**The band gap and volume per atom of crystals of space group I4/mmm that contain oxygen**

Each of the 8 crystals of space group I4/mmm that contain oxygen in the table has its band gap and volume per atom from a calculation with PBE, run in Quantum ESPRESSO 7.5.

\begin{tabular}{lrr}
\hline
crystal & band gap (eV) & volume per atom (Å³) \\
\hline
Nb2O5 & 1.06 & 19.143 \\
Sr4P2O & 1.24 & 26.654 \\
Ba2La2CuO6 & 0.00 & 17.499 \\
Cd2SiO4 & 0.44 & 10.783 \\
ZnCd4O5 & 0.00 & 12.937 \\
Sr2AgO4 & 0.00 & 14.882 \\
PbSb2As2O9 & 0.00 & 15.556 \\
Bi2SO2 & 0.79 & 18.272 \\
\hline
\end{tabular}

Crystals with a larger band gap mostly have a larger volume per atom as well. The tendency does not hold for Cd2SiO4 and Ba2La2CuO6. The band gap of Cd2SiO4 is larger (0.44 eV against 0.00 eV), but its volume per atom is smaller (10.783 Å³ against 17.499 Å³).